For this report I calculated the formation energy, Poisson's ratio and Debye temperature of 12 crystals that contain lithium with PBEsol, using the unnamed plane-wave code, and the results are collected in the table.

```
crystal              formation energy (eV/atom)  Poisson's ratio  elastic Debye temperature (K)
Li2GeSe3 (Cm)                            -0.649            0.366                            154
Li2In4Bi2SeS3 (C2)                       -0.506            0.327                            174
LiAlCd2Se4 (I-42m)                       -0.814            0.337                            211
LiHf2 (I4/mmm)                            0.157            0.234                            211
LiBiPCl (Pmn2_1)                         -0.812            0.243                            223
Li2Ga2SeS3 (C2)                          -1.007            0.301                            301
LiNiO2 (R-3m)                            -1.105            0.377                            456
Li2CrO4 (Cmcm)                           -2.045            0.290                            459
Li3Co4Ni2Ge3 (Imm2)                      -0.311            0.254                            538
Li5MoAsPN (Pmmm)                         -0.499            0.231                            545
Li2TiAl (Heusler)                         0.086            0.186                            591
LiCo2Si (Heusler)                        -0.458            0.228                            684
```

At the top of the range for Poisson's ratio is LiNiO2 with 0.377, and at the bottom is Li2TiAl with 0.186. Crystals with a higher Poisson's ratio mostly have a lower Debye temperature, though this is a tendency and not a strict rule. For LiNiO2 and LiHf2, the relation is reversed. The Poisson's ratio of LiNiO2 is higher (0.377 against 0.234), but its Debye temperature is higher (456 K against 211 K). Although the Poisson's ratio of LiHf2 (0.234) hardly differs from that of Li5MoAsPN (0.231), the Debye temperature is 211 K in one case and 545 K in the other.